The table below lists the lattice parameter b, formation energy and lattice parameter c of 10 crystals of space group P2_1/m that contain nitrogen, calculated with MACE-MPA-0 in MACE. Unlike the other columns, the mean atomic mass requires no calculation, as it is fixed by the formula.

| crystal | b (Å) | formation energy (eV/atom) | mean atomic mass (u) | c (Å) |
|---|---|---|---|---|
| Nb2Cr2CN | 3.1169 | -0.57 | 53 | 7.154 |
| Ti3CN2 | 3.0183 | -1.51 | 31 | 7.392 |
| Si2GeN4 | 2.9827 | -0.81 | 26 | 7.806 |
| HfSi2N4 | 3.0706 | -1.18 | 42 | 7.859 |
| ZrSi2N4 | 3.0742 | -1.09 | 29 | 7.917 |
| Ge2SiN4 | 3.0537 | -0.46 | 33 | 7.951 |
| HfGe2N4 | 3.2264 | -0.54 | 54 | 8.202 |
| Hf2GeN4 | 3.4378 | -1.06 | 69 | 8.535 |
| GeSn2N4 | 3.3328 | 0.14 | 52 | 8.618 |
| Hf2N2O | 3.4317 | -2.26 | 80 | 8.705 |

There is a broad tendency for a higher mean atomic mass to go with a larger lattice parameter b. The tendency does not hold for Ge2SiN4 and ZrSi2N4. The mean atomic mass is 33 u for Ge2SiN4 and 29 u for ZrSi2N4, while the lattice parameter b is 3.0537 Å and 3.0742 Å respectively, so the lattice parameter b of Ge2SiN4 is smaller. The largest lattice parameter b in the table belongs to Hf2GeN4, at 3.4378 Å, and the smallest to Si2GeN4, at 2.9827 Å. Averaged over the 4 crystals that contain silicon, the lattice parameter b is 3.0453 Å. The remaining crystals average 3.2607 Å.